We ran PBE+D3(BJ) calculations in VASP 6.6.1 on 7 sheets that contain tellurium, and the table shows the resulting energy above the bulk and mean nearest-neighbour distance.

```
crystal             form  energy above the bulk (J/m²)  mean nearest-neighbour distance (Å)
Mo2Te3Se    single layer                         0.573                                2.659
Pt4TeSe7        2 layers                         0.763                                2.536
Ni2TeS          2 layers                         0.846                                2.317
TaSnTe4     single layer                         0.499                                2.822
W4As3Te2I3  single layer                         0.604                                2.637
PtTeS           4 layers                         1.076                                2.536
Bi2Te3      single layer                         0.454                                3.094
```

Of all the crystals in the table, PtTeS has the highest energy above the bulk at 1.076 J/m², while Bi2Te3 has the lowest at 0.454 J/m². Crystals with a larger mean nearest-neighbour distance mostly have a lower energy above the bulk, although the trend is not strict. The tendency does not hold for PtTeS and Ni2TeS. Although the mean nearest-neighbour distance of PtTeS is larger (2.536 Å against 2.317 Å), its energy above the bulk is higher than that of Ni2TeS (1.076 J/m² against 0.846 J/m²).